Crystals that contain caesium and their calculated minimum direct gaps

This table gives the minimum direct gaps of 6 crystals that contain caesium as calculated with G0W0@PBE in VASP 6.6.1. Structural relaxation was not part of these runs. It had been done before, with PBE. The column of mean atomic mass comes from the formula, not from the calculations.

| crystal | structure | mean atomic mass (u) | minimum direct gap (eV) |
|---|---|---|---|
| CsSbF6 | R-3 | 46 | 9.3 |
| CsBiF6 | R-3 | 57 | 6.5 |
| CsRbF2 | P4/mmm | 64 | 8.2 |
| CsCl | rock salt | 84 | 7.4 |
| CsPbBr3 | Amm2 | 116 | 2.9 |
| Cs5RbI6 | P2/m | 126 | 5.7 |

Of all crystals in the table, CsSbF6 has the largest minimum direct gap, at 9.3 eV, and CsPbBr3 the smallest, at 2.9 eV. The minimum direct gap and the mean atomic mass move mostly in opposite directions: a larger minimum direct gap usually goes with a lower mean atomic mass. The minimum direct gap of CsRbF2 is larger than that of CsBiF6, 8.2 eV compared with 6.5 eV, and still its mean atomic mass is higher: 64 u for CsRbF2, 57 u for CsBiF6.